Results for films that contain oxygen: electron affinity, band gap and ionisation energy

Here you find 7 films that contain oxygen, each with its electron affinity, band gap and ionisation energy. These numbers come from HSE03 calculations run in the unnamed code. The atomic positions and cell shapes were relaxed with PBEsol first.

| crystal | crystal structure | film | electron affinity (eV) | band gap (eV) | ionisation energy (eV) |
|---|---|---|---|---|---|
| Sc2TiSiO7(010) | Cm | 13.0 Å | 1.82 | 5.4 | 7.189 |
| SiGeO4(010) | Cmmm | 12.2 Å | 4.94 | 3.9 | 8.814 |
| TiO2(100) | P4_2/mnm | 9.2 Å | 4.91 | 3.8 | 8.695 |
| HfO2(100) | P4_2/nmc | 5.4 Å | 1.67 | 3.7 | 5.355 |
| KLaTi2O6(100) | I-42m | 8.2 Å | 3.34 | 3.6 | 6.963 |
| ScInO3(11-20) | R3c | 8.1 Å | 4.12 | 3.2 | 7.355 |
| NbVO5(010) | Cm | 7.4 Å | 4.78 | 3.1 | 7.890 |

The electron affinity is largest for SiGeO4(010) (4.94 eV) and smallest for HfO2(100) (1.67 eV). In most cases, the crystal with the larger electron affinity also has the higher ionisation energy. KLaTi2O6(100) and Sc2TiSiO7(010) go against this tendency. With an electron affinity of 3.34 eV, KLaTi2O6(100) is above Sc2TiSiO7(010) (1.82 eV), while the ionisation energy of KLaTi2O6(100), 6.963 eV, is lower than that of Sc2TiSiO7(010), 7.189 eV.